# Lattice parameter a, density and Fermi velocity in crystals with the rock-salt structure

I ran r2SCAN calculations in VASP on 8 crystals with the rock-salt structure to get their lattice parameter a, density and Fermi velocity. The table gives the results.

```
crystal	a (Å)	density (g/cm³)	mean Fermi velocity (×10⁵ m/s)
DyP	5.6679	7.058	0.51
TmP	5.6134	7.507	1.16
AuF	4.9777	11.631	2.40
NbGe	5.2578	7.565	5.15
ZnTe	5.7333	6.801	6.21
ThSb	6.3762	9.065	6.33
AgBi	5.9028	10.233	11.67
BAs	4.6009	5.847	13.02
```

Knowing the lattice parameter a of a crystal in this table tells me little about its density.